Listed here are the lattice parameter a and band gap of 8 crystals of space group P4mm that contain sulfur, as obtained from PBEsol calculations run in Quantum ESPRESSO. The mean atomic mass is given by the formula of each crystal and was not computed.

| crystal | mean atomic mass (u) | a (Å) | band gap (eV) |
|---|---|---|---|
| Mg2ZnCdS4 | 44.33 | 3.686 | 0.59 |
| CsNa2CuS2 | 51.09 | 4.883 | 0.46 |
| Mg2Ag2CS | 51.40 | 4.082 | 0.36 |
| CoBiS3 | 72.82 | 4.040 | 0.00 |
| BaTiS3 | 56.28 | 4.755 | 0.00 |
| LiNbS3 | 39.21 | 4.693 | 0.00 |
| ZrTiS2 | 50.80 | 3.474 | 0.00 |
| LiSnS3 | 44.37 | 4.331 | 0.00 |

The lattice parameter a ranges from 3.474 Å for ZrTiS2 to 4.883 Å for CsNa2CuS2. For this set of crystals, the mean atomic mass and the lattice parameter a appear to vary independently of each other. Two crystals of nearly equal mean atomic mass, CsNa2CuS2 at 51.09 u and ZrTiS2 at 50.80 u, have a clearly different lattice parameter a, namely 4.883 Å and 3.474 Å.